Each row gives one of 7 crystals with the zinc-blende structure that contain nitrogen, with the density, band gap and mean nearest-neighbour distance calculated with revTPSS in VASP.

| crystal | density (g/cm³) | band gap (eV) | mean nearest-neighbour distance (Å) |
|---|---|---|---|
| NbN | 6.5 | 0.000 | 2.07 |
| BN | 3.5 | 4.311 | 1.57 |
| ScN | 3.3 | 2.398 | 2.12 |
| InN | 6.7 | 0.000 | 2.18 |
| HfN | 11.0 | 0.000 | 2.11 |
| GaN | 6.0 | 1.533 | 1.96 |
| AlN | 3.2 | 3.222 | 1.90 |

The mean nearest-neighbour distance ranges from 1.57 Å for BN to 2.18 Å for InN. Where the band gap is larger, the mean nearest-neighbour distance is usually smaller.

ScN has a larger band gap than NbN (2.398 eV against 0.000 eV). Its mean nearest-neighbour distance, at 2.12 Å, is nevertheless larger than the 2.07 Å of NbN. In the series BN 1.57 Å, AlN 1.90 Å, GaN 1.96 Å, InN 2.18 Å, one element moves down its group and the mean nearest-neighbour distance rises at each step.